Computed maximum atomic spin moment, maximum gap near the Fermi level and substitution energy in antimony-doped crystals

The table lists the maximum atomic spin moment, maximum gap near the Fermi level and substitution energy of 11 antimony-doped crystals, calculated with PBE in GPAW 26.7.0.

| crystal | crystal structure | defect | max. spin moment of an atom (μB) | max. gap near the Fermi level (eV) | substitution energy (eV) |
|---|---|---|---|---|---|
| GeBi2Te4 | – | Sb-doped, sheet, cell of 28 atoms | 0.078 | 0.88 | 1.17 |
| ZnSiN2 | P3m1 | Sb-doped, +1.2% biaxial strain in the (0001) plane, cell of 36 atoms | 0.138 | 0.71 | 3.80 |
| GaS | – | Sb-doped, sheet, cell of 36 atoms | 0.156 | 1.62 | 2.54 |
| Rb2TiCl6 | Fm-3m | Sb-doped, cell of 36 atoms | 0.184 | 1.23 | 4.31 |
| GeSe | – | Sb-doped, sheet, cell of 32 atoms | 0.204 | 1.25 | 1.77 |
| CsLaS2 | R-3m | Sb-doped, cell of 28 atoms | 0.246 | 1.43 | 3.63 |
| Cs2Na2TeS | P4mm | Sb-doped, cell of 24 atoms | 0.247 | 1.23 | 2.47 |
| KNaLi2Se2 | P4mm | Sb-doped, cell of 24 atoms | 0.248 | 1.09 | 3.06 |
| Zn6TeS5 | P3m1 | Sb-doped, cell of 36 atoms | 0.262 | 0.30 | 3.02 |
| MnSe | R-3m | Sb-doped, cell of 28 atoms | 4.064 | 0.60 | 1.61 |
| TiMnO3 | R-3 | Sb-doped, cell of 40 atoms | 4.232 | 0.43 | 6.29 |

Among these crystals, the substitution energy is highest for Sb-doped TiMnO3 and lowest for Sb-doped GeBi2Te4, at 6.29 eV and 1.17 eV respectively. Knowing the maximum atomic spin moment of a crystal in this table says little about its substitution energy. On average, the substitution energy is 2.15 eV for the 3 crystals that contain selenium and 3.40 eV for the rest.